**Calculated density and mean nearest-neighbour distance of crystals that contain indium**

The following table gives the density and mean nearest-neighbour distance of 17 crystals that contain indium, as calculated with PBE in the unnamed plane-wave code. Values of the mean atomic mass were taken from the chemical formula and did not come from the calculations.

| crystal | structure | mean atomic mass (u) | density (g/cm³) | mean nearest-neighbour distance (Å) |
|---|---|---|---|---|
| In2BrCl | Amm2 | 86 | 4.36 | 2.944 |
| Ga2In2AsP3 | Pmm2 | 67 | 4.59 | 2.465 |
| Al3GaIn2Sb6 | P3m1 | 93 | 4.78 | 2.726 |
| In4AsP3 | P-43m | 78 | 4.79 | 2.597 |
| InCuF4 | Cmmm | 42 | 4.80 | 2.144 |
| In2Si2O7 | C2/m | 36 | 4.84 | 1.732 |
| Sc2GaInO6 | P1 | 37 | 4.92 | 1.988 |
| GaIn2Sb2As | Cm | 103 | 5.36 | 2.632 |
| ScAlIn2O6 | P-6m2 | 40 | 5.40 | 2.021 |
| ScAlIn2O6 | R3 | 40 | 5.65 | 2.008 |
| Sc2Ga2InN5 | Cm | 41 | 6.12 | 2.135 |
| AlInO3 | I4/mcm | 38 | 6.14 | 1.956 |
| TaInGe2O6 | P4/mmm | 54 | 6.58 | 2.133 |
| InAuSn | C2/m | 144 | 9.60 | 2.887 |
| In2CoAu | Cmmm | 121 | 9.79 | 2.766 |
| InAg9SnBi | P3m1 | 118 | 9.83 | 2.990 |
| InAgAuPd | R-3m | 132 | 12.13 | 2.850 |

On the whole, the mean atomic mass increased with the mean nearest-neighbour distance, so that crystals with a larger mean nearest-neighbour distance mostly had a higher mean atomic mass. An exception to this tendency was In2BrCl: its mean nearest-neighbour distance was larger than that of In2CoAu (2.944 Å against 2.766 Å), yet its mean atomic mass was lower (86 u against 121 u). The mean nearest-neighbour distance ranged from 1.732 Å for In2Si2O7 to 2.990 Å for InAg9SnBi.

Calculations with PBE generally overestimate volumes slightly, and the densities they give are correspondingly a little low.